These are calculated values, not measured ones: elastic constant C33, elastic constant C13, lattice parameter a and Young's modulus for 9 crystals of space group P-4m2 that contain selenium, computed with r2SCAN using the unnamed code.

```json
[
  {"crystal": "Zn2SeO", "C33 (GPa)": 102.69, "C13 (GPa)": 79, "a (Å)": 3.72, "Young's modulus (GPa)": 92},
  {"crystal": "Al3CuP2Se2", "C33 (GPa)": 113.22, "C13 (GPa)": 63, "a (Å)": 3.89, "Young's modulus (GPa)": 102},
  {"crystal": "Cd2SeO", "C33 (GPa)": 68.06, "C13 (GPa)": 62, "a (Å)": 4.14, "Young's modulus (GPa)": 44},
  {"crystal": "Zn2SeS", "C33 (GPa)": 98.12, "C13 (GPa)": 58, "a (Å)": 3.91, "Young's modulus (GPa)": 85},
  {"crystal": "Ga3CuAs2Se2", "C33 (GPa)": 103.79, "C13 (GPa)": 53, "a (Å)": 3.98, "Young's modulus (GPa)": 98},
  {"crystal": "InCuSe2", "C33 (GPa)": 79.95, "C13 (GPa)": 52, "a (Å)": 4.13, "Young's modulus (GPa)": 62},
  {"crystal": "Zn2TeSe", "C33 (GPa)": 78.82, "C13 (GPa)": 45, "a (Å)": 4.18, "Young's modulus (GPa)": 70},
  {"crystal": "MgCdSe2", "C33 (GPa)": 61.05, "C13 (GPa)": 44, "a (Å)": 4.28, "Young's modulus (GPa)": 44},
  {"crystal": "LiGa3As2Se2", "C33 (GPa)": 72.64, "C13 (GPa)": 35, "a (Å)": 3.98, "Young's modulus (GPa)": 74}
]
```

Zn2SeO sits at the low end with a lattice parameter a of 3.72 Å, and MgCdSe2 at the high end with 4.28 Å. The Young's modulus and the lattice parameter a tend to move in opposite directions in this table. An exception to this is Ga3CuAs2Se2 compared with Zn2SeS. Its Young's modulus is higher (98 GPa against 85 GPa), and still its lattice parameter a (3.98 Å) is larger than that of Zn2SeS (3.91 Å).